**Table of bulk modulus, Young's modulus and formation energy for crystals of space group P4/mmm that contain oxygen**

The table lists the bulk modulus, Young's modulus and formation energy of 6 crystals of space group P4/mmm that contain oxygen, calculated with r2SCAN in VASP.

```
crystal	bulk modulus (GPa)	Young's modulus (GPa)	formation energy (eV/atom)
Ba2TaAlO6	174	287.8	-3.2863
SrMgO2	115	187.7	-2.6117
CaTaNO2	218	321.6	-2.5593
SrCdO2	113	154.1	-2.0909
SrCuO2	124	181.5	-1.9525
BaPbO2	88	109.2	-1.9285
```

In most cases, a crystal with a higher formation energy has a lower Young's modulus. Compare CaTaNO2 and Ba2TaAlO6: the formation energy of CaTaNO2 is higher (−2.5593 eV/atom against −3.2863 eV/atom), but its Young's modulus is higher (321.6 GPa against 287.8 GPa).